For 11 crystals of three elements we calculated the longitudinal speed of sound, density, Young's modulus and transverse speed of sound with PBEsol, using GPAW. The results are collected in the table below.

| crystal | structure | longitudinal speed of sound (km/s) | density (g/cm³) | Young's modulus (GPa) | transverse speed of sound (km/s) |
|---|---|---|---|---|---|
| TiAl2Pt | P3m1 | 5.085 | 7.9 | 141 | 2.594 |
| MoSiC2 | P6_3mc | 8.200 | 5.3 | 265 | 4.362 |
| MgTeO4 | Cmcm | 4.710 | 4.5 | 83 | 2.707 |
| KInSe2 | I4/mcm | 2.999 | 4.7 | 35 | 1.726 |
| LaLuF6 | P2/m | 4.632 | 5.7 | 89 | 2.451 |
| CdSnAs2 | P-4m2 | 3.864 | 5.7 | 58 | 1.960 |
| Sc3TlC | Pm-3m | 5.921 | 6.4 | 209 | 3.721 |
| Cs2BrCl | Heusler | 2.602 | 4.4 | 24 | 1.461 |
| TiAlRu2 | Heusler | 6.565 | 8.4 | 262 | 3.456 |
| Rb2PtH4 | I4/mmm | 2.408 | 4.3 | 18 | 1.277 |
| In2AsP | P3m1 | 4.380 | 5.2 | 75 | 2.354 |

The highest density in the table belongs to TiAlRu2, and the lowest density belongs to Rb2PtH4. In most rows, a higher Young's modulus is paired with a higher density. Treat this as a tendency, not a rule.

A counterexample: MoSiC2 (Young's modulus 265 GPa, density 5.3 g/cm³) and TiAl2Pt (Young's modulus 141 GPa, density 7.9 g/cm³). The Young's modulus of MoSiC2 is higher, yet its density is lower. A second exception is MgTeO4, which has a higher Young's modulus than CdSnAs2 (83 GPa against 58 GPa), yet its density is lower than that of CdSnAs2 (4.5 g/cm³ against 5.7 g/cm³). With almost equal Young's modulus, 265 GPa for MoSiC2 and 262 GPa for TiAlRu2, the two crystals still differ clearly in density, at 5.3 g/cm³ and 8.4 g/cm³.